**Minimum optical phonon frequency and density across crystals that contain sodium**

Table entries give the minimum optical phonon frequency and density for 12 crystals that contain sodium. These values come from PBE calculations carried out in VASP.

```
crystal    structure  min. optical phonon at Γ (cm⁻¹)  density (g/cm³)
NaAu           Fd-3m                            57.03             8.89
NaAuO2          C2/m                           101.44             7.38
Na2TaNbO6        R-3                          −128.68             5.67
NaAgHI          P4mm                          −577.76             4.42
NaCuAs      P6_3/mmc                            35.60             4.26
BaNaGaF6        P312                            55.03             3.77
CsNaSe        P4/nmm                            47.94             3.75
Na3Ag2Cl5       R-3m                            24.78             3.39
Na3CaYSe4      P-43m                            48.22             3.02
Na4BrN         P-6m2                          −134.49             2.24
NaAlSi        P4/nmm                           100.23             2.06
NaCl        P6_3/mmc                            83.08             1.74
```

No clear trend connects the minimum optical phonon frequency with the density here. The minimum optical phonon frequency ranges from −577.76 cm⁻¹ for NaAgHI to 101.44 cm⁻¹ for NaAuO2. Negative entries in the phonon table are to be read as imaginary frequencies. An imaginary frequency means that the structure cannot remain stable in this form.